This table reports calculated lattice parameter a, elastic constant C44 and elastic constant C33 for 16 crystals of space group P3m1 that contain lead. The calculations were made with PET-MAD-S 1.6 in UPET 0.3.1.

```
crystal     a (Å)  C44 (GPa)  C33 (GPa)
HgPbBi2    4.8270        3.3         48
Si4SnPbC4  3.1980        3.9         99
Ga5GePb2   4.0699       10.8         90
SiPb3      4.6067       11.9         61
SiSn2Pb    4.4722       15.6         82
Si2Sn3Pb3  4.5102       17.5         82
SnPbSeS    4.1555       18.5         24
Ge7SnPb4   4.3533       18.7         90
Ge11Pb     4.0796       26.3        121
Si3Ge4Pb   4.0370       29.1        129
PdPtPbSb   4.2260       33.7        170
Pb3TeSeS   4.4099       37.4         65
SiPbC2     3.3993       71.2        326
GePbC2     3.4778       73.3        307
Ge5PbC6    3.3047      102.7        396
Si7PbC8    3.1545      119.0        450
```

Of the crystals in the table, Si7PbC8 has the highest elastic constant C44 (119.0 GPa) and HgPbBi2 the lowest (3.3 GPa). Crystals with a higher elastic constant C33 mostly have a higher elastic constant C44 as well. Compared with SnPbSeS, Si4SnPbC4 has a higher elastic constant C33, 99 GPa against 24 GPa. Its elastic constant C44, however, is lower: 3.9 GPa for Si4SnPbC4 and 18.5 GPa for SnPbSeS.